**Crystals that contain lead: minimum optical phonon frequency and density**

Each row is one of 12 crystals that contain lead, with its calculated minimum optical phonon frequency and density. The method was PET-OMat-S, and the program was UPET.

```
crystal                    min. optical phonon at Γ (cm⁻¹)  density (g/cm³)
Fe4Si3Pb (R3)                                        98.03             8.18
Zn2PbAsP (P4mm)                                      37.96             6.10
HfPbO3 (cubic perovskite)                          −101.98            10.05
Sr2ZrPbO6 (P4/mmm)                                 −174.59             6.28
Pb6Te3SeS2 (P31m)                                   −40.62             6.11
Pb3TeSeS (Imm2)                                     −60.52             7.72
CaLiPb (P-6m2)                                       45.70             5.35
MgPbSe2 (I4/mcm)                                    −44.14             6.45
Co2Sn3Pb (Fmm2)                                      86.41             9.79
Sc2SiPb (Pmn2_1)                                     58.72             6.11
Ga2PbTe4 (Cccm)                                     −25.41             6.11
TiPbSO2 (P4/mmm)                                   −336.34             6.73
```

At the top for density stands HfPbO3, with 10.05 g/cm³. At the bottom stands CaLiPb, with 5.35 g/cm³. No clear link between density and minimum optical phonon frequency appears here. Read negative frequencies as imaginary ones. Any imaginary mode shows that this form of the structure is not stable. These calculations do not show whether all of these crystals can be made. Some exist only on paper.